**Table of electron affinity, ionisation energy and band gap for films with (001) faces**

The table lists 16 films with (001) faces together with their electron affinity, ionisation energy and band gap, as calculated with SCAN in VASP. The crystal structures were relaxed beforehand with PBE.

```
crystal	crystal structure	film	electron affinity (eV)	ionisation energy (eV)	band gap (eV)
CaWO4(001)	I4_1/a	8.6 Å	3.666	8.0	4.3
SiO2(001)	P4_12_12	5.3 Å	4.651	8.4	3.8
PbCO3(001)	Pnma	17.1 Å	2.639	6.3	3.7
Ga2Ge2O7(001)	C2/c	4.6 Å	4.113	7.2	3.1
CsGaS2(001)	C2/c	13.8 Å	2.470	5.5	3.0
MgC2(001)	I4/mmm	14.1 Å	4.460	7.1	2.6
TiO2(001)	Pbcn	7.4 Å	4.505	7.0	2.5
GeO2(001)	P4_12_12	5.5 Å	6.207	8.5	2.3
Ti2Ge3O10(001)	–	7 Å, Ti at the surface	3.807	5.8	1.9
SiGeO4(001)	P2_1/c	4.7 Å	5.809	7.7	1.9
Mg2ZnO3(001)	Immm	18.1 Å	2.683	4.6	1.9
Si(001)	diamond	12.3 Å, H-capped	3.832	5.2	1.4
KSbSe2(001)	P2/c	18.8 Å	3.875	5.1	1.2
PbSe(001)	rock salt	18.6 Å	3.654	4.7	1.1
SiGe(001)	Pmma	22.4 Å, H-capped	3.814	4.7	0.9
SnTe(001)	rock salt	9.6 Å	3.917	4.2	0.3
```

The band gap is largest for CaWO4(001) and smallest for SnTe(001), with values of 4.3 eV and 0.3 eV. On the whole, the ionisation energy follows the band gap upward, although some crystals may not fit the trend. The trend does not hold for PbCO3(001) compared with GeO2(001). With 3.7 eV against 2.3 eV, PbCO3(001) has the larger band gap, but its ionisation energy of 6.3 eV is lower than that of GeO2(001), which is 8.5 eV. For the 9 crystals that contain oxygen, the band gap comes to 2.8 eV on average, against 1.5 eV for the remaining ones.